Each row is one of 11 crystals of three elements, and the columns give its density, Fermi velocity and volume per atom as calculated with optB88-vdW using VASP.

```
crystal,structure,density (g/cm³),mean Fermi velocity (×10⁵ m/s),volume per atom (Å³)
FeNiPt2,Pmmm,15.287,3.00,13.71
CuAuPd2,P3m1,12.872,4.12,15.27
NiCu2Bi,Heusler,10.387,6.03,15.78
HfAlPd,half-Heusler,8.715,1.49,19.81
CuBiO2,P4mm,8.685,4.99,14.56
NbCrN2,P-6m2,7.328,2.13,9.80
AlFeCo2,Heusler,7.268,5.89,11.46
NiRuSi2,P4mm,7.061,2.52,12.70
NbSbCl,P3m1,6.083,4.02,22.76
Sn2NCl,R-3m,5.686,5.12,20.95
Ti2SiGe,Pmmm,5.208,3.35,15.66
```

NiCu2Bi has the highest Fermi velocity, 6.03 ×10⁵ m/s, and HfAlPd the lowest, 1.49 ×10⁵ m/s. Knowing the volume per atom of a crystal here tells you little about its Fermi velocity. Averaged over the 3 crystals that contain copper, the Fermi velocity is 5.05 ×10⁵ m/s. The remaining crystals average 3.44 ×10⁵ m/s. With 15.78 Å³ and 15.66 Å³, NiCu2Bi and Ti2SiGe are close in volume per atom, yet their Fermi velocity is quite different, 6.03 ×10⁵ m/s and 3.35 ×10⁵ m/s.